For 8 crystals of three elements I computed the density of states near the Fermi level, net spin moment per atom and degree of spin polarisation near the Fermi level with SCAN in VASP 6.6.1. The table gives the results. All structures come from an earlier relaxation with PBE. The mean atomic mass is not a calculated result but follows from the formula.

| crystal | mean atomic mass (u) | DOS within 0.2 eV of the Fermi level (states/eV per atom) | net moment per atom (μB) | degree of spin polarisation (%) |
|---|---|---|---|---|
| ZrNbMn (Imma) | 79.69 | 0.810 | 0.304 | 9 |
| TiAl2Co (R-3m) | 40.19 | 0.671 | 0.504 | 19 |
| ScFePd (Imma) | 69.07 | 0.699 | 0.831 | 25 |
| FeNiB (Fmmm) | 41.78 | 0.549 | 0.838 | 46 |
| LaFeTe3 (cubic perovskite) | 115.51 | 1.204 | 0.636 | 62 |
| Ni2PdPt (I4/mmm) | 104.72 | 1.015 | 0.648 | 64 |
| CdCoO2 (P4/mmm) | 50.84 | 0.098 | 0.750 | 78 |
| LiNiO2 (R-3m) | 24.41 | 0.510 | 0.250 | 100 |

In general, where the density of states near the Fermi level is higher, the mean atomic mass tends to be higher too. This does not hold for TiAl2Co and CdCoO2. With 0.671 states/eV per atom against 0.098 states/eV per atom, TiAl2Co has the higher density of states near the Fermi level, yet its mean atomic mass is lower: 40.19 u against 50.84 u.